The table below lists the effective electron mass and density of 8 crystals that contain calcium, which I calculated with PBEsol in SIESTA.

| crystal | electron mass (mₑ) | density (g/cm³) |
|---|---|---|
| Ba2CaZrHf2O9 (Amm2) | 0.54 | 7.1 |
| Ca2HfPbO6 (P4/mmm) | 0.21 | 6.6 |
| Ca2ZrPbO6 (P4/mmm) | 0.21 | 5.5 |
| SrCaZr2O6 (Pmm2) | 0.62 | 4.8 |
| Ca2SnO4 (I4/mmm) | 0.37 | 4.5 |
| Ca2Br3Cl (Pm) | 0.78 | 3.2 |
| CaLiBr3 (cubic perovskite) | 0.45 | 2.8 |
| K5Ca2P3 (I4/mmm) | 0.21 | 2.0 |

The density ranges from 2.0 g/cm³ for K5Ca2P3 up to 7.1 g/cm³ for Ba2CaZrHf2O9. If there is a connection between effective electron mass and density in these crystals, the table does not show it clearly. Among the 5 crystals that contain oxygen, the density averages 5.7 g/cm³. Among the others it averages 2.7 g/cm³.